We calculated the densities of states near the Fermi level of 8 crystals of two elements with revPBE in FLEUR, and the table summarizes the results. All structures used here were first relaxed with PBEsol. The mean atomic mass is included for reference. It is fixed by the formula, not computed.

| crystal | structure | DOS within 0.2 eV of the Fermi level (states/eV per atom) | mean atomic mass (u) |
|---|---|---|---|
| InAu3 | Pmmn | 0.3 | 176 |
| Nb3Os | Pm-3n | 0.7 | 117 |
| Zn2Bi | I4_1/amd | 0.4 | 113 |
| CdAg7 | Cmmm | 0.3 | 108 |
| WN | NiAs type | 0.4 | 99 |
| Zr2Si | I4/mcm | 0.5 | 70 |
| Li2Br3 | R-3c | 1.0 | 51 |
| ZrSi2 | Cmcm | 0.2 | 49 |

Of all the crystals listed, Li2Br3 has the highest density of states near the Fermi level, at 1.0 states/eV per atom. The lowest value belongs to ZrSi2, at 0.2 states/eV per atom. The mean atomic mass and the density of states near the Fermi level do not appear to be related in any clear way for these crystals.